## Calculated lattice parameter a, density and formation energy of crystals of space group R3 that contain oxygen

Ran 11 crystals of space group R3 that contain oxygen in SevenNet 0.13.0 with SevenNet-0. The table lists the resulting lattice parameter a, density and formation energy. The mean atomic mass column comes from the formula, not from the calculations.

\begin{tabular}{lrrrr}
\hline
crystal & a (Å) & density (g/cm³) & mean atomic mass (u) & formation energy (eV/atom) \\
\hline
Lu3YO6 & 5.744 & 8.046 & 70.98 & -3.59 \\
TiIn3O6 & 5.526 & 6.352 & 48.83 & -1.92 \\
MgZn3Cd2O6 & 5.904 & 5.419 & 45.10 & -1.50 \\
YSc3In4O12 & 5.527 & 5.576 & 43.75 & -2.55 \\
Ti2AlBiO6 & 5.245 & 6.264 & 42.77 & -2.42 \\
Y3ScO6 & 5.717 & 4.779 & 40.77 & -3.54 \\
LuSc3Al2Ga2O12 & 5.197 & 5.406 & 34.76 & -2.99 \\
MgZn2O3 & 5.706 & 4.551 & 33.84 & -1.87 \\
CaAlSnBO6 & 5.126 & 3.950 & 29.26 & -2.42 \\
Sc2AlGaO6 & 5.164 & 4.452 & 28.26 & -2.98 \\
Ti3AlO6 & 5.046 & 4.351 & 26.66 & -2.92 \\
\hline
\end{tabular}

Largest value of lattice parameter a is for MgZn3Cd2O6 (5.904 Å). Smallest is for Ti3AlO6 (5.046 Å). Lattice parameter a and mean atomic mass tend to rise together here. There are exceptions. Y3ScO6 and TiIn3O6 go against this. Lattice parameter a: 5.717 Å for Y3ScO6, 5.526 Å for TiIn3O6. Mean atomic mass: 40.77 u for Y3ScO6, 48.83 u for TiIn3O6. So Y3ScO6 has the larger lattice parameter a but the lower mean atomic mass.